### Table of density and mean nearest-neighbour distance for crystals that contain indium

The values of density and mean nearest-neighbour distance shown here for 13 crystals that contain indium come from PET-OMAD-S calculations carried out in UPET. Unlike the other columns, the mean atomic mass comes straight from the formula rather than from the calculations.

| crystal | structure | mean atomic mass (u) | density (g/cm³) | mean nearest-neighbour distance (Å) |
|---|---|---|---|---|
| Ga3InP4 | Pmm2 | 56.0 | 4.36 | 2.38 |
| In2Cu3Au3 | Amm2 | 126.4 | 13.05 | 2.66 |
| Sc3Ga2InN6 | C2 | 39.4 | 6.03 | 2.17 |
| AlIn5As2P4 | Cm | 72.9 | 4.77 | 2.49 |
| Al2In2CdHgO8 | Pm | 51.8 | 6.97 | 2.00 |
| In2O3 | C2/c | 55.5 | 5.31 | 2.09 |
| InAlN2 | Pm | 42.5 | 6.74 | 2.11 |
| Y2GaInO6 | P-6m2 | 45.8 | 5.77 | 2.06 |
| SrIn4 | I4/mmm | 109.4 | 6.38 | 3.01 |
| Nb6InPb | Pm-3 | 109.9 | 9.88 | 2.70 |
| InS | Pnma | 73.4 | 5.32 | 2.57 |
| ScAl2InAs4 | P3m1 | 64.2 | 4.20 | 2.52 |
| Al7InN8 | Cm | 26.0 | 3.91 | 1.90 |

The mean nearest-neighbour distance ranges from 1.90 Å for Al7InN8 up to 3.01 Å for SrIn4. The mean atomic mass and the mean nearest-neighbour distance go roughly together in this table, in that a higher mean atomic mass usually comes with a larger mean nearest-neighbour distance. Comparing Al2In2CdHgO8 and Sc3Ga2InN6 shows an exception. The mean atomic mass is higher for Al2In2CdHgO8 (51.8 u) than for Sc3Ga2InN6 (39.4 u). The mean nearest-neighbour distance, however, is smaller for Al2In2CdHgO8 (2.00 Å) than for Sc3Ga2InN6 (2.17 Å). Calculations of this kind do not show whether all of these crystals can be made, and some of them exist only on paper.